Minimum direct gaps of crystals of space group Fm-3m

The table below lists the minimum direct gaps of 7 crystals of space group Fm-3m, calculated with PBEsol0 in VASP 6.6.1. The crystal structures were relaxed beforehand with a different method, r2SCAN. Unlike the other columns, the mean atomic mass was not calculated but taken from the formula.

| crystal | minimum direct gap (eV) | mean atomic mass (u) |
|---|---|---|
| Ca2MgWO6 | 4.93 | 38.4 |
| Ba2MgWO6 | 5.02 | 57.9 |
| Ba2ZrPbO6 | 4.59 | 66.9 |
| MgWPb2O6 | 4.64 | 71.9 |
| Tl2SnCl6 | 4.41 | 82.2 |
| RbK2BiBr6 | 4.89 | 85.2 |
| RbK2BiI6 | 4.19 | 113.4 |

Looking down the columns, the crystals with the larger minimum direct gap usually have the lower mean atomic mass. RbK2BiBr6 and Ba2ZrPbO6 go against this. The minimum direct gap of RbK2BiBr6 is larger (4.89 eV against 4.59 eV), but its mean atomic mass is higher than that of Ba2ZrPbO6 (85.2 u against 66.9 u). The smallest minimum direct gap belongs to RbK2BiI6, at 4.19 eV. The largest belongs to Ba2MgWO6, at 5.02 eV.